### Minimum direct gap, mean nearest-neighbour distance and interlayer binding energy of sheets that contain selenium

This table holds calculated values of the minimum direct gap, mean nearest-neighbour distance and interlayer binding energy for 15 sheets that contain selenium. All calculations used r2SCAN+D3(BJ) and were run in VASP.

```
crystal                             form  minimum direct gap (eV)  mean nearest-neighbour distance (Å)  binding energy of the two layers (J/m²)
Bi2Te2Se         turned 180°, Te over Te                    0.869                                3.018                                     0.31
GaInSe2             parallel, Se over Se                    1.692                                2.555                                     0.16
BiSbSe3    parallel, Se over a deeper Se                    0.657                                2.855                                     0.31
GaInSeS       parallel, Se over a hollow                    1.708                                2.491                                     0.25
Bi2TeSe2         turned 180°, Se over Se                    1.473                                2.938                                     0.17
SnSeS             turned 180°, Se over S                    1.417                                2.626                                     0.17
HfSeS            turned 180°, Se over Hf                    1.931                                2.579                                     0.30
Sb2TeSe2            parallel, Se over Te                    0.746                                2.871                                     0.33
BiSbTeSe2           parallel, Se over Bi                    1.054                                2.896                                     0.29
GaSe                parallel, Se over Se                    2.269                                2.444                                     0.17
In2SeS            turned 180°, S over Se                    1.815                                2.583                                     0.15
BiSbTe2Se           parallel, Te over Sb                    0.787                                3.010                                     0.29
HfTeSe              parallel, Se over Se                    0.962                                2.736                                     0.32
SnSe2      parallel, Se over a deeper Se                    1.319                                2.712                                     0.28
Ga2TeSe             parallel, Te over Se                    1.339                                2.497                                     0.16
```

As a rule, the minimum direct gap tends to be smaller where the interlayer binding energy is higher. Compare HfSeS and Ga2TeSe: HfSeS has a higher interlayer binding energy, 0.30 J/m² against 0.16 J/m², and still its minimum direct gap of 1.931 eV is larger than the 1.339 eV of Ga2TeSe. The interlayer binding energy ranges from 0.15 J/m² for In2SeS to 0.33 J/m² for Sb2TeSe2.